Comparison of crystals of four elements by net spin moments per atom

Below are the net spin moments per atom of 8 crystals of four elements, obtained from BLYP calculations in VASP 6.6.1. Before these calculations, the geometries were relaxed with PBEsol. The mean atomic mass is independent of the calculations, being determined by the formula.

| crystal | mean atomic mass (u) | net moment per atom (μB) |
|---|---|---|
| MnFeCoPt (Pmmm) | 91.20 | 1.061 |
| ZrRu2PbO6 (P4/mmm) | 59.66 | 0.118 |
| Sr2CrGeO6 (P-3m1) | 39.59 | 0.200 |
| Sr2MnGeO6 (P-3m1) | 39.88 | 0.300 |
| MnFeCoPd (Pmmm) | 69.03 | 1.387 |
| MnZn3Te3Se (Amm2) | 89.11 | 0.625 |
| RhWMo2O8 (Cmm2) | 50.55 | 0.089 |
| HfTiCrN3 (Imm2) | 53.40 | 0.314 |

Crystals with a larger net spin moment per atom tend to have a higher mean atomic mass as well. One departure from this trend concerns Sr2CrGeO6 and RhWMo2O8. Although the net spin moment per atom of Sr2CrGeO6 is larger (0.200 μB versus 0.089 μB), its mean atomic mass is lower (39.59 u versus 50.55 u). The same irregularity appears for Sr2MnGeO6 relative to ZrRu2PbO6: a larger net spin moment per atom of 0.300 μB, compared with 0.118 μB, goes with a lower mean atomic mass of 39.88 u, compared with 59.66 u. The 4 crystals that contain oxygen have a mean net spin moment per atom of 0.177 μB, the others one of 0.847 μB. MnFeCoPd has the largest net spin moment per atom in the table, at 1.387 μB, and RhWMo2O8 the smallest, at 0.089 μB.